Density of states near the Fermi level and distance to the site's neighbours, point defects in crystals that contain nitrogen

Calculated density of states near the Fermi level and distance to the site's neighbours of 11 point defects in crystals that contain nitrogen. Method PBEsol, program VASP.

```
crystal	crystal structure	defect	DOS within 0.4 eV of the Fermi level (states/eV per atom)	mean distance to neighbours (Å)
ZrWN2	P-6m2	As-doped, cell of 32 atoms	0.45	2.4374
HfTiCN	R3m	S-doped, cell of 28 atoms	0.30	2.4079
ZrHf3C2N2	I4/mmm	O-doped, cell of 32 atoms	0.22	2.3459
Hf3CN2	P2/m	O-doped, cell of 24 atoms	0.27	2.3258
Hf4CN3	Cmmm	6.25% Zr	0.26	2.2875
La2Hf3CN4	R-3m	25% O	0.26	2.2474
Hf2Nb2PC2N	I4/mmm	B-doped, cell of 32 atoms	0.36	2.2375
Zr2TiN3	P-3m1	Fe-doped, cell of 24 atoms	0.36	2.2161
Zr2AlN	P6_3/mmc	25% Hf	0.36	2.2093
ZrTiN2	C2/m	16.7% Hf	0.39	2.1914
TaNbN2	P-6m2	25% V	0.22	2.1465
```

Density of states near the Fermi level and distance to the site's neighbours show no clear relation in this table. Averaged over the 5 crystals that contain zirconium, density of states near the Fermi level is 0.36 states/eV per atom. The remaining crystals average 0.28 states/eV per atom.